**Crystals of space group Cm: volume per atom, density and formation energy**

We calculated the volume per atom, density and formation energy for 16 crystals of space group Cm using PBE in SIESTA 5.4.2, and the results are gathered in the table. The mean atomic mass column is derived from the formula and is not a computed property.

| crystal | volume per atom (Å³) | density (g/cm³) | mean atomic mass (u) | formation energy (eV/atom) |
|---|---|---|---|---|
| Mg7ZnTeSeS6 | 24.9 | 2.64 | 39.65 | −1.25 |
| Al6SbAs3P2 | 23.9 | 3.30 | 47.53 | −0.47 |
| Si11Sn3C2 | 20.2 | 3.53 | 43.07 | 0.35 |
| Y2Sc3InP6 | 20.7 | 4.10 | 51.11 | −1.26 |
| Zn3Cd2SeS4 | 23.4 | 4.46 | 62.82 | −0.73 |
| FeCoNi2Si8 | 13.2 | 4.80 | 38.07 | −0.38 |
| In4SbP3 | 29.1 | 4.81 | 84.25 | −0.17 |
| Al3Ga2InN6 | 11.9 | 4.86 | 34.94 | −0.94 |
| Zn3HgS4 | 22.1 | 4.93 | 65.62 | −0.68 |
| YAl2Ga2InN6 | 13.2 | 5.03 | 40.10 | −0.86 |
| AlIn5Sb6 | 35.7 | 5.15 | 110.97 | −0.14 |
| CoNi2PtSi8 | 14.1 | 5.85 | 49.67 | −0.38 |
| BaCaBi2Sb2 | 35.8 | 6.48 | 139.81 | −0.56 |
| Al3NiAg3 | 15.6 | 7.03 | 66.18 | −0.19 |
| Bi3SbTe5Se | 34.3 | 7.10 | 146.57 | −0.24 |
| Bi3Sb5 | 34.5 | 7.42 | 154.47 | 0.01 |

The largest volume per atom in the table belongs to BaCaBi2Sb2, at 35.8 Å³. At the other end, Al3Ga2InN6 has the smallest volume per atom, at 11.9 Å³. There is a general tendency for a larger volume per atom to go with a higher mean atomic mass. Do not expect it to hold for every pair. The trend does not hold for Mg7ZnTeSeS6 compared with Al3NiAg3. Although Mg7ZnTeSeS6 has the larger volume per atom, 24.9 Å³ against 15.6 Å³, its mean atomic mass of 39.65 u is lower than the 66.18 u of Al3NiAg3.

A word of caution: whether all of these crystals can be made is not something these calculations show. Some of them have never left the paper.